This table gives calculated values of the Young's modulus, maximum zone-centre phonon frequency without LO shift and mean nearest-neighbour distance for 8 crystals that contain germanium, with every calculation done in VASP at the PBEsol level.

```
crystal                Young's modulus (GPa)  max. phonon at Γ, no LO shift (cm⁻¹)  mean nearest-neighbour distance (Å)
GeSnSeS (R3m)                           75.5                                204.61                                2.729
HfPdGe (half-Heusler)                  159.1                                207.18                                2.623
Sc2GeTe4 (I-4m2)                        77.7                                217.67                                2.884
SrRh2Ge2 (I4/mmm)                      154.1                                264.38                                2.606
KNaAl2Ge2 (P4mm)                        28.4                                320.54                                2.811
LuNi2Ge2 (I4/mmm)                      127.0                                274.13                                2.464
Si3GeC2 (Cc)                           278.9                                758.73                                1.978
NiIrSiGe (Pmm2)                        221.1                                339.41                                2.428
```

At 278.9 GPa, the Young's modulus of Si3GeC2 is the highest in the table, whereas KNaAl2Ge2 has the lowest Young's modulus, with 28.4 GPa. There is a tendency in the table for a larger mean nearest-neighbour distance to go together with a lower Young's modulus, even if not every crystal fits it. Not all crystals fit this pattern, as the case of HfPdGe and LuNi2Ge2 shows: the mean nearest-neighbour distance of HfPdGe is larger (2.623 Å against 2.464 Å), while its Young's modulus is higher (159.1 GPa against 127.0 GPa).